This table gathers 10 crystals of space group Pm-3m that contain carbon and gives the lattice parameter a, maximum zone-centre phonon frequency without LO shift and bulk modulus of each, as PBEsol predicts them in Quantum ESPRESSO 7.5.

| crystal | a (Å) | max. phonon at Γ, no LO shift (cm⁻¹) | bulk modulus (GPa) |
|---|---|---|---|
| Ti3CdC | 4.190 | 674.79 | 158.8 |
| Ti3InC | 4.198 | 663.10 | 160.0 |
| Ti4CN3 | 4.224 | 624.74 | 294.6 |
| HfTa3CN3 | 4.419 | 593.62 | 339.5 |
| Ta3NbC4 | 4.441 | 621.46 | 340.8 |
| Sc3AlC | 4.466 | 461.25 | 106.5 |
| HfTa3C4 | 4.476 | 666.67 | 324.0 |
| Sc3InC | 4.501 | 450.99 | 105.5 |
| Zr4CN3 | 4.581 | 548.09 | 262.3 |
| Y3PbC | 4.854 | 417.33 | 85.2 |

Crystals with a higher maximum zone-centre phonon frequency without LO shift mostly have a smaller lattice parameter a. The trend does not hold for HfTa3C4 and HfTa3CN3. The maximum zone-centre phonon frequency without LO shift of HfTa3C4 (666.67 cm⁻¹) exceeds that of HfTa3CN3 (593.62 cm⁻¹), while the lattice parameter a of HfTa3C4 (4.476 Å) is larger than the 4.419 Å of HfTa3CN3. No crystal here has a lattice parameter a above that of Y3PbC, 4.854 Å, and none falls below that of Ti3CdC, 4.190 Å. The mean lattice parameter a reaches 4.204 Å in the 3 crystals that contain titanium and 4.534 Å in the remaining crystals.